**Films that contain gallium: mean nearest-neighbour distance and surface energy**

The table lists the mean nearest-neighbour distance and surface energy of 17 films that contain gallium, calculated with PET-MAD-S 1.6 in UPET 0.3.1.

| crystal | crystal structure | film | mean nearest-neighbour distance (Å) | surface energy (J/m²) |
|---|---|---|---|---|
| Zr3Ga2(100) | P4/mbm | 10.9 Å | 2.72 | 2.089 |
| Ta2Ga3(100) | P4/m | 22.4 Å | 2.65 | 1.686 |
| ScGaN2(11-20) | P3m1 | 6.7 Å | 1.93 | 1.500 |
| Ga2O3(0001) | R-3c | 9.0 Å | 1.87 | 1.212 |
| Ga2Cu(001) | P4/mmm | 11.5 Å | 2.56 | 1.036 |
| GaIn4As5(100) | I-4 | 19.0 Å | 2.58 | 0.922 |
| GaBSbAs(11-20) | R3m | 7.7 Å | 2.19 | 0.810 |
| Ga2InAsP2(010) | Imm2 | 6.0 Å | 2.42 | 0.790 |
| GaAs(110) | zinc blende | 16.3 Å | 2.44 | 0.669 |
| Ga2SbAs(11-20) | R3m | 6.2 Å | 2.49 | 0.605 |
| GaInSbAs(11-20) | R3m | 6.6 Å | 2.53 | 0.589 |
| Ga3In2As5(11-20) | R3m | 8.2 Å | 2.49 | 0.576 |
| GaSb(110) | zinc blende | 8.6 Å | 2.64 | 0.565 |
| Al2GaInSb4(11-20) | R3m | 4.4 Å | 2.64 | 0.480 |
| Ga2In2As3P(11-20) | R3m | 4.1 Å | 2.42 | 0.476 |
| AlGaIn3Sb3N2(010) | Cm | 6.0 Å | 2.22 | 0.440 |
| LiGaS2(11-20) | P3m1 | 3.8 Å | 2.20 | 0.271 |

The largest mean nearest-neighbour distance belongs to Zr3Ga2(100) and the smallest mean nearest-neighbour distance to Ga2O3(0001). In this table the mean nearest-neighbour distance and the surface energy show no clear relation. The mean nearest-neighbour distance is almost equal for Ta2Ga3(100) and Al2GaInSb4(11-20), at 2.65 Å and 2.64 Å, yet their surface energy differs clearly, 1.686 J/m² against 0.480 J/m².